Table of films that contain cadmium with computed band gap, surface energy and mean nearest-neighbour distance

The table below lists band gap, surface energy and mean nearest-neighbour distance for 10 films that contain cadmium, all calculated with LDA in GPAW.

| crystal | crystal structure | film | band gap (eV) | surface energy (J/m²) | mean nearest-neighbour distance (Å) |
|---|---|---|---|---|---|
| CdF2(110) | fluorite | 5.6 Å | 2.8 | 0.78 | 2.25 |
| Zn2CdSe3(11-20) | P3m1 | 4.0 Å | 2.1 | 0.40 | 2.37 |
| ZnCd2SeS2(010) | Cm | 4.0 Å | 2.1 | 0.44 | 2.31 |
| Cd3Te2Se(11-20) | P3m1 | 4.5 Å | 1.9 | 0.32 | 2.62 |
| Cd2TeSe(11-20) | P3m1 | 6.6 Å | 1.7 | 0.35 | 2.60 |
| ZnCdPF(11-20) | P-6m2 | 4.0 Å | 1.6 | 0.43 | 2.24 |
| CdHgTeS(11-20) | P3m1 | 8.7 Å | 1.1 | 0.24 | 2.53 |
| CdS(001) | rock salt | 16.2 Å | 0.0 | 0.48 | 2.63 |
| CdSe(110) | rock salt | 8.0 Å | 0.0 | 0.63 | 2.63 |
| LiCd(111) | Fd-3m | 11.2 Å | 0.0 | 0.74 | 2.74 |

If you compare crystals two at a time, the one with the larger mean nearest-neighbour distance mostly has the smaller band gap. The tendency does not hold for Zn2CdSe3(11-20) and ZnCdPF(11-20). The mean nearest-neighbour distance is 2.37 Å for Zn2CdSe3(11-20) and 2.24 Å for ZnCdPF(11-20), while the band gap is 2.1 eV and 1.6 eV respectively, so the band gap of Zn2CdSe3(11-20) is larger. For the mean nearest-neighbour distance, the extremes are LiCd(111) (2.74 Å) and ZnCdPF(11-20) (2.24 Å).